## Crystals that contain cobalt: formation energy and minimum optical phonon frequency

Below are formation energy and minimum optical phonon frequency of 16 crystals that contain cobalt. The values come from PBE calculations run in VASP.

| crystal | structure | formation energy (eV/atom) | min. optical phonon at Γ (cm⁻¹) |
|---|---|---|---|
| SrCo3O4 | Pm-3m | -0.780 | -215 |
| Al5Co | P4/mmm | -0.196 | 71 |
| TiAl5CoMo | P4/mmm | -0.257 | 74 |
| MgCo2O3 | P3m1 | -1.320 | 76 |
| YGa5Co | P4/mmm | -0.467 | 83 |
| HfCo3C2 | P6/mmm | -0.121 | 95 |
| MnCoPd2 | Pmmm | -0.062 | 96 |
| Co2Rh | CdI2 type | 0.071 | 104 |
| Co2NiSi6 | I4/mmm | -0.457 | 144 |
| Co3RhSi4 | R3 | -0.627 | 151 |
| Al2CoIr | P4/mmm | -0.778 | 153 |
| TiAlCoNi | P4mm | -0.522 | 165 |
| Al4Co3Rh | Im-3m | -0.701 | 170 |
| CoNiSi4 | P4/mmm | -0.448 | 173 |
| TaMnAlCo | F-43m | -0.403 | 199 |
| MnAlCoSi | F-43m | -0.444 | 239 |

Formation energy and minimum optical phonon frequency show no clear relation in this table. Similar formation energy does not mean similar minimum optical phonon frequency. SrCo3O4: -0.780 eV/atom, -215 cm⁻¹. Al2CoIr: -0.778 eV/atom, 153 cm⁻¹. For the 4 crystals that contain silicon, the mean minimum optical phonon frequency comes to 177 cm⁻¹. The other crystals give 89 cm⁻¹. Phonon table: any negative frequency listed is an imaginary one and shows that this form of the structure is not stable.